The table lists the mean nearest-neighbour distance and density of states near the Fermi level of 15 films with (100) faces that contain germanium. All values come from calculations with PBE in CP2K.

```
crystal,crystal structure,film,mean nearest-neighbour distance (Å),DOS within 0.2 eV of the Fermi level (states/eV per atom)
Pd2SiGe(100),Pmn2_1,7.0 Å,2.444,0.355
NiPdGe2(100),Pmn2_1,5.3 Å,2.401,0.452
NiGe(100),Pnma,10.8 Å,2.386,0.466
Hf2Si3Ge(100),C2,4.4 Å,2.519,0.477
Ni3Pd5Pt2Ge10(100),–,"9 Å, Pt at the surface",2.474,0.488
NiRuGe2(100),P2_1,4.8 Å,2.429,0.545
WSiGe(100),I4mm,8.1 Å,2.599,0.551
Hf2Ti2PdSi6Ge(100),–,"9 Å, Pd at the surface",2.544,0.552
Hf2Ti2PtSi6Ge(100),–,"9 Å, Pt at the surface",2.553,0.557
PtGe(100),Pnma,5.8 Å,2.510,0.591
WMoSi2Ge2(100),–,"8 Å, Ge at the surface",2.627,0.593
Ti2Si3Ge(100),C2,6.4 Å,2.552,0.644
PdIrGe(100),P4/nmm,7.8 Å,2.497,0.732
LuTi2Ge2Sb(100),–,"7 Å, Lu at the surface",2.683,0.796
YGe(100),Cmcm,8.6 Å,2.809,0.910
```

Of all entries, YGe(100) has the highest density of states near the Fermi level (0.910 states/eV per atom) and Pd2SiGe(100) the lowest density of states near the Fermi level (0.355 states/eV per atom). As a rule, the mean nearest-neighbour distance is larger where the density of states near the Fermi level is higher, with some exceptions. Compared with WSiGe(100), PdIrGe(100) has a higher density of states near the Fermi level (0.732 states/eV per atom against 0.551 states/eV per atom) and still a mean nearest-neighbour distance that is smaller (2.497 Å against 2.599 Å). A mean density of states near the Fermi level of 0.488 states/eV per atom holds for the 4 crystals that contain nickel, against 0.614 states/eV per atom for the rest.